Below you will find 14 crystals that contain palladium, each with its elastic constant C44 and transverse speed of sound as calculated in UPET 0.3.1 with PET-OMat-S.

```
crystal              C44 (GPa)  transverse speed of sound (km/s)
In4CuPd (I422)             9.1                              1.24
CaPd (CsCl type)          24.3                              1.34
Ni2PdRu2Si10 (R3m)        33.0                              2.19
SrPd2 (cubic Laves)       37.2                              1.95
FeCo2Pd (P-6m2)           39.6                              2.29
Ni5Pd3Si2Ge2 (P3m1)       45.9                              1.99
Ta2PdO6 (P4_2/mnm)        53.5                              2.90
Pd3Pt3Si2Ge (P-62m)       63.5                              1.94
InCuPd2 (I4/mmm)          65.4                              2.11
Ni2PdPt (R-3m)            74.7                              2.51
Mn2Pd5Pt (P4/mmm)         83.6                              2.14
NiPd (P4/mmm)            102.6                              2.51
CoNi2Pd (P4/mmm)         109.3                              2.91
MnNi6Pd (P4/mmm)         114.9                              2.99
```

MnNi6Pd has the highest elastic constant C44 in the table, at 114.9 GPa. The lowest elastic constant C44 belongs to In4CuPd, at 9.1 GPa. As a rough guide, the crystals whose elastic constant C44 is higher are mostly also the ones whose transverse speed of sound is higher. The tendency does not hold for Pd3Pt3Si2Ge and Ni2PdRu2Si10. Although Pd3Pt3Si2Ge has a higher elastic constant C44 (63.5 GPa against 33.0 GPa), its transverse speed of sound (1.94 km/s) is lower than that of Ni2PdRu2Si10 (2.19 km/s). If you separate out the 6 crystals that contain nickel, their mean elastic constant C44 is 80.1 GPa, compared with 47.0 GPa for the rest.